**Calculated mean nearest-neighbour distance, transverse speed of sound and Poisson's ratio for crystals of space group P3m1**

Let's look at 15 crystals of space group P3m1. We use SevenNet 0.13.0 with SevenNet-l3i5 to calculate their mean nearest-neighbour distance, transverse speed of sound and Poisson's ratio, and the table sums them up.

| crystal | mean nearest-neighbour distance (Å) | transverse speed of sound (km/s) | Poisson's ratio |
|---|---|---|---|
| NbCrSi3C5 | 1.919 | 4.10 | 0.324 |
| MgZn2CdO4 | 2.017 | 2.59 | 0.363 |
| VMoN2 | 2.106 | 4.05 | 0.320 |
| Y2GaN3 | 2.127 | 1.97 | 0.420 |
| HfWC | 2.161 | 2.40 | 0.346 |
| ZrHfCrN3 | 2.171 | 2.56 | 0.358 |
| Ta3VCN3 | 2.183 | 3.37 | 0.307 |
| NbMoN2 | 2.197 | 3.72 | 0.338 |
| HfMoCN | 2.226 | 3.22 | 0.326 |
| Ga2InAs2P | 2.470 | 2.46 | 0.278 |
| Si3Ge3Sn2 | 2.492 | 2.37 | 0.311 |
| MgSnP2 | 2.519 | 2.54 | 0.310 |
| Mg2Hg2SeS3 | 2.545 | 1.78 | 0.353 |
| MgZnCdSe3 | 2.562 | 1.93 | 0.340 |
| In2SbP | 2.668 | 1.92 | 0.311 |

- Mean nearest-neighbour distance and transverse speed of sound tend to pull in opposite directions here: a larger mean nearest-neighbour distance usually comes with a lower transverse speed of sound.
- One exception shows up with HfMoCN and Y2GaN3: HfMoCN has the larger mean nearest-neighbour distance (2.226 Å against 2.127 Å), and still its transverse speed of sound is higher, 3.22 km/s against 1.97 km/s.
- Compare VMoN2 and Y2GaN3. Their mean nearest-neighbour distance is nearly equal (2.106 Å and 2.127 Å), while their transverse speed of sound is clearly apart (4.05 km/s and 1.97 km/s).